The maximum gap near the Fermi level, maximum shift of a host atom and outward shift of the neighbours below were calculated for 7 silicon vacancies with r2SCAN+rVV10, using the unnamed code.

```
crystal	crystal structure	defect	max. gap near the Fermi level (eV)	max. shift of a host atom (Å)	mean outward shift of neighbours (Å)
Tl2HgSiTe4	I-42m	Si vacancy, cell of 31 atoms	0.61	0.87	0.5
ZrHf2Si4SnO16	Immm	Si vacancy (site 2 of 2), cell of 23 atoms	2.71	0.64	0.3
SiGeO4	Cmmm	Si vacancy, cell of 23 atoms	3.91	0.18	0.1
Si3N4	P6_3/m	Si vacancy, cell of 41 atoms	3.81	0.21	0.1
SiC4	R-3m	Si vacancy, cell of 69 atoms	1.12	0.21	-0.1
Si3Ge5Sn2	C2	Si vacancy (site 2 of 2), cell of 29 atoms	0.35	0.46	-0.3
InCuSiSe4	I-4	Si vacancy, cell of 34 atoms	1.07	0.80	-0.5
```

The largest maximum shift of a host atom belongs to the Si vacancy in Tl2HgSiTe4 (0.87 Å), the smallest to the Si vacancy in SiGeO4 (0.18 Å). Crystals with a larger maximum shift of a host atom mostly have a smaller maximum gap near the Fermi level. The Si vacancy in InCuSiSe4 and the Si vacancy in Si3Ge5Sn2 break the pattern. The maximum shift of a host atom of the Si vacancy in InCuSiSe4 is larger (0.80 Å against 0.46 Å), but its maximum gap near the Fermi level is larger (1.07 eV against 0.35 eV).